Below are bulk modulus and elastic constant C11 of 10 crystals of three elements, calculated with Stillinger-Weber using LAMMPS 22 Jul 2025.

| crystal | structure | bulk modulus (GPa) | C11 (GPa) |
|---|---|---|---|
| CdHg2Te3 | P3m1 | 42.4 | 66 |
| Hg5Te3Se2 | R3m | 45.6 | 69 |
| Zn6TeS5 | P3m1 | 104.5 | 179 |
| CdHg3Te4 | P-43m | 42.4 | 58 |
| Zn3HgSe4 | P3m1 | 61.6 | 104 |
| Zn4HgTe5 | R3m | 49.6 | 79 |
| Hg3SeS2 | P3m1 | 62.4 | 94 |
| Cd4TeSe3 | P3m1 | 49.5 | 85 |
| Zn5TeS4 | R3m | 106.2 | 186 |
| ZnHg4S5 | R3m | 76.8 | 115 |

Crystals with a higher elastic constant C11 mostly have a higher bulk modulus too. Zn3HgSe4 and Hg3SeS2 go against this: Zn3HgSe4 has the higher elastic constant C11 (104 GPa vs 94 GPa), yet its bulk modulus is lower (61.6 GPa vs 62.4 GPa). Averaged over the 4 crystals that contain sulfur, the bulk modulus is 87.5 GPa, against 48.5 GPa for the rest.